# Table of density and lattice parameter a for crystals of space group P4/mmm that contain iridium

The following table holds calculated values of the density and lattice parameter a for 6 crystals of space group P4/mmm that contain iridium. The calculations were done with HSE06 in the unnamed code. The mean atomic mass is listed for reference. It follows from the formula and is not a result of the calculations.

| crystal | mean atomic mass (u) | density (g/cm³) | a (Å) |
|---|---|---|---|
| TiAl5Ir | 53.57 | 5.5 | 4.1329 |
| Ti5Ir3 | 102.00 | 11.3 | 3.0249 |
| Al4GaIr5 | 113.88 | 14.1 | 2.9918 |
| MnIr | 123.58 | 14.2 | 2.7922 |
| NbRhIr2 | 145.06 | 16.6 | 3.8775 |
| Pt3Ir | 194.37 | 21.7 | 2.7623 |

The lattice parameter a ranges from 2.7623 Å for Pt3Ir to 4.1329 Å for TiAl5Ir. The density and the lattice parameter a broadly run in opposite directions: the crystals with a higher density mostly have a smaller lattice parameter a. This does not hold for NbRhIr2 and Al4GaIr5. The density of NbRhIr2 is higher (16.6 g/cm³ against 14.1 g/cm³), but its lattice parameter a is larger, at 3.8775 Å against 2.9918 Å.